We calculate the distance to the site's neighbours, change in volume per atom and substitution energy of 10 point defects in crystals that contain tungsten with SevenNet-0, using SevenNet, and collect the results below.

```
crystal,crystal structure,defect,mean distance to neighbours (Å),change in volume (%),substitution energy (eV)
GaW3,Pm-3n,"Pb-doped, cell of 32 atoms",2.89,1.506,2.59
TiAl6W,C2/m,"Cd-doped, cell of 24 atoms",2.88,2.061,1.20
Ir3W,P6_3/mmc,"Ta-doped, cell of 24 atoms",2.79,0.581,-1.10
WGe2,Immm,"Ti-doped, +0.8% biaxial strain in the (100) plane, cell of 27 atoms",2.77,0.304,-1.13
ReW6,C2/m,"Mo-doped, cell of 28 atoms",2.75,0.199,0.34
VW2Si3Ge3,Cm,"Al-doped, cell of 27 atoms",2.68,0.571,-0.12
WMoSi2Ge2,Cmmm,"Al-doped, cell of 36 atoms",2.68,-0.138,-0.60
WN,WC type,"Al-doped, cell of 36 atoms",2.21,-0.133,-0.82
VWN2,Imm2,"Mn-doped, cell of 32 atoms",2.20,0.089,1.36
NbWC,P3m1,"Ta-doped, cell of 27 atoms",2.16,0.556,-0.79
```

The substitution energy ranges from -1.13 eV for Ti-doped WGe2 up to 2.59 eV for Pb-doped GaW3. Across the table, the substitution energy and the change in volume per atom vary without a clear connection. Defect energies refer to neutral defects, with atoms exchanged with the pure elements.